### Calculated gap between filled and empty levels and maximum atomic spin moment of point defects in crystals that contain lithium

For this exercise we took 15 point defects in crystals that contain lithium and calculated their gap between filled and empty levels and maximum atomic spin moment with PBEsol, using Quantum ESPRESSO 7.5. The results are in the table.

```
crystal,crystal structure,defect,gap between filled and empty levels (eV),max. spin moment of an atom (μB)
Li2BiSbO6,R3,"Sb interstitial, cell of 41 atoms",0.2,0.17
LiAlS2,R3m,"Al vacancy, cell of 27 atoms",0.5,0.24
Li2WO4,spinel,"V-doped, cell of 28 atoms",0.0,0.17
Li3BN2,I4_1/amd,"B vacancy, cell of 23 atoms",0.4,0.23
LiCl,R-3m,"6.25% S, +1% biaxial strain in the (111) plane",0.3,0.53
Li2O,antifluorite,"Cd-doped, cell of 48 atoms",0.2,0.09
LiAsO3,R-3,"N-doped, cell of 40 atoms",1.2,0.60
Li2NbAgS4,P-42m,6.25% Br,0.3,0.31
RbLiSe,P4/nmm,"Pt-doped, cell of 24 atoms",0.0,0.43
LiAuO2,C2/c,12.5% Co,0.1,1.50
Li6MgF8,Fm-3m,"F vacancy (6-fold site), cell of 29 atoms",0.8,0.02
Li4PbSe2I2,P4/mmm,12.5% Sb,0.1,0.18
NaLiGeTeO6,R3,"In-doped, cell of 40 atoms",0.0,0.11
LiAl4Cu3O8,C2,"Zn-doped, cell of 32 atoms",0.0,0.27
Li3VCo2O6,C2/m,"Li vacancy (site 1 of 2), cell of 23 atoms",0.0,1.05
```

We also compared the maximum atomic spin moment with the gap between filled and empty levels, but in this table the two showed no clear relation.